We calculated the formation energy, mean nearest-neighbour distance and density of 6 crystals of space group I-42m with r2SCAN+D3(BJ)-ATM, using the unnamed plane-wave code. The results are given in the table.

```
crystal    formation energy (eV/atom)  mean nearest-neighbour distance (Å)  density (g/cm³)
BaCaHf2O6                       -3.64                                2.186              7.7
BaSrZr2O6                       -3.63                                2.218              5.8
BaCaSn2O6                       -2.48                                2.166              6.4
AlGaCu2S4                       -0.88                                2.274              4.0
GaTlCu2S4                       -0.56                                2.327              5.5
ZnAg2SnS4                       -0.53                                2.401              4.8
```

In general, a higher formation energy goes with a larger mean nearest-neighbour distance, with some exceptions. An exception is BaCaSn2O6. Its formation energy is higher than that of BaCaHf2O6 (-2.48 eV/atom against -3.64 eV/atom), but its mean nearest-neighbour distance is smaller: 2.166 Å against 2.186 Å. The mean nearest-neighbour distance is largest for ZnAg2SnS4 and smallest for BaCaSn2O6.